**On the minimum direct gap, electron affinity and ionisation energy of films that contain aluminium**

The following table contains the minimum direct gap, electron affinity and ionisation energy of 13 films that contain aluminium. These values were obtained by calculation with HSE06, run in VASP 6.6.1. Before these calculations, the structures had been relaxed using PBE.

```
crystal             crystal structure                     film  minimum direct gap (eV)  electron affinity (eV)  ionisation energy (eV)
Al2O3(0001)                      R-3c                    4.4 Å                     4.85                     1.9                     6.7
AlBN2(010)                          –  10 Å, Al at the surface                     3.29                     2.8                     6.0
Al3SbAsP(010)                    Imm2                    4.1 Å                     2.14                     3.4                     5.5
AlInSbAs(11-20)                   R3m                    4.4 Å                     2.27                     3.4                     5.6
Al3AsP2(11-20)                   P3m1                    3.9 Å                     3.05                     3.5                     6.4
Al4SbAsP2(010)                     Cm                    4.1 Å                     2.77                     3.5                     6.1
AlGaPN(11-20)                    P3m1                    5.2 Å                     2.43                     3.7                     5.9
Al2InAs2P(100)                   Imm2                    8.2 Å                     2.34                     3.8                     5.8
AlGa3O6(100)                        –  12 Å, Al at the surface                     4.09                     3.9                     8.0
Al5As2P3(11-20)                   R3m                    7.9 Å                     2.22                     4.1                     6.1
Al5B5Sb2As8(11-20)                  –   9 Å, Sb at the surface                     1.42                     4.1                     5.2
Al4Sb2AsP(11-20)                  R3m                   10.5 Å                     1.57                     4.2                     5.4
GaAlSb2(11-20)                    R3m                    6.6 Å                     0.86                     4.6                     5.1
```

No crystal in the table exceeded GaAlSb2(11-20) in electron affinity (4.6 eV), and none fell below Al2O3(0001) (1.9 eV). On the whole, where the electron affinity was larger, the minimum direct gap was smaller. This tendency did not hold for AlGa3O6(100) and Al3SbAsP(010). Although AlGa3O6(100) had the larger electron affinity (3.9 eV against 3.4 eV), its minimum direct gap of 4.09 eV was larger than the 2.14 eV of Al3SbAsP(010).